# Calculated bulk modulus, mean nearest-neighbour distance and Young's modulus of crystals of space group I-4m2

Below are 8 crystals of space group I-4m2. Their bulk modulus, mean nearest-neighbour distance and Young's modulus come from PET-OMat-S calculations run in UPET 0.3.1. Mean atomic masses are given for comparison. They follow from the formula and are not an output of the calculations.

```
crystal      bulk modulus (GPa)  mean nearest-neighbour distance (Å)  mean atomic mass (u)  Young's modulus (GPa)
MgZn2Hg2Te5               36.15                                 2.76                 119.4                     41
Ca3LaIn4                  36.84                                 3.30                  89.8                     54
GaSb                      49.58                                 2.91                  95.7                     65
Al2CuPSe2                 69.57                                 2.40                  51.1                     86
Si5Sn                     75.32                                 2.42                  43.2                    117
Ta3NbSi4C8               186.72                                 1.97                  52.8                    140
Si2BiSbO8                137.56                                 1.76                  42.9                    159
HfPtRuSi2                197.40                                 2.48                 106.2                    220
```

Sorting by bulk modulus roughly sorts by Young's modulus as well, in the same direction. This does not hold for Ta3NbSi4C8 against Si2BiSbO8. With 186.72 GPa its bulk modulus is higher than the 137.56 GPa of Si2BiSbO8, but its Young's modulus is lower: 140 GPa compared with 159 GPa. Averaged over the 4 crystals that contain silicon, the Young's modulus is 159 GPa. Over the rest it is 62 GPa. The Young's modulus ranges from 41 GPa for MgZn2Hg2Te5 up to 220 GPa for HfPtRuSi2.

Not all of these crystals are necessarily possible to make. The calculations do not settle that, and some exist only on paper.